Calculated densities of states near the Fermi level for crystals that contain tin

For 6 crystals that contain tin I calculated the densities of states near the Fermi level with optB88-vdW, using Quantum ESPRESSO, and collected the results in the table below. The crystal structures were relaxed beforehand with PBE, not with the method used for these values. Keep in mind that the mean atomic mass comes from the formula, not from the calculations.

| crystal | structure | mean atomic mass (u) | DOS within 0.2 eV of the Fermi level (states/eV per atom) |
|---|---|---|---|
| Ge2SnPb3C2 | P3m1 | 113.7 | 0.361 |
| Ag3Sn | Cu3Au type | 110.6 | 0.315 |
| Ge2Sn3C | I-4m2 | 85.6 | 0.186 |
| Nb3Ge2SnC2 | P3m1 | 70.8 | 0.756 |
| Ti3Ge2SnC2 | P3m1 | 53.9 | 0.510 |
| Si3Ge2SnC2 | P3m1 | 46.5 | 0.077 |

If you sort by density of states near the Fermi level, Nb3Ge2SnC2 comes out on top with 0.756 states/eV per atom and Si3Ge2SnC2 at the bottom with 0.077 states/eV per atom. If you compare the density of states near the Fermi level column with the mean atomic mass column, there is no clear pattern between them in this set.